Computed formation energy, volume per atom and minimum direct gap for a set of crystals of four elements

Below are 12 crystals of four elements. For each one, Quantum ESPRESSO calculations at the WC level give the formation energy, volume per atom and minimum direct gap shown.

```
crystal	structure	formation energy (eV/atom)	volume per atom (Å³)	minimum direct gap (eV)
NaAgIBr	R3m	-0.9179	27.290	1.88
MgCdHgS3	P3m1	-0.7325	24.216	0.63
Ga2BSbAs2	P3m1	-0.0370	21.098	0.67
LiZnInS2	I-4m2	-0.7231	19.656	1.35
NaAgBrF	R3m	-1.3352	19.111	1.17
YScCO	P6_3mc	-1.8801	15.097	1.24
Rb2TaNbO6	Fm-3m	-2.5827	13.041	1.72
K2TaNbO6	Fm-3m	-2.6589	12.663	1.80
La2AlInO6	R-3	-2.9450	12.356	4.27
Na2TaNbO6	Fm-3m	-2.6059	12.280	1.93
La2ScAlO6	R-3	-3.4916	11.939	4.47
AlInCu2O4	P-3m1	-1.5387	11.729	1.33
```

La2ScAlO6 has the largest minimum direct gap in the table, 4.47 eV, and MgCdHgS3 has the smallest, 0.63 eV. The formation energy and the minimum direct gap mostly move in opposite directions: where the formation energy is higher, the minimum direct gap is usually smaller. The tendency breaks for NaAgIBr and YScCO. With -0.9179 eV/atom against -1.8801 eV/atom, the formation energy of NaAgIBr is higher, yet its minimum direct gap (1.88 eV) is larger than that of YScCO (1.24 eV). Split the table into the 3 crystals that contain aluminium and the rest. The mean minimum direct gap is 3.36 eV in the first group and 1.38 eV in the second.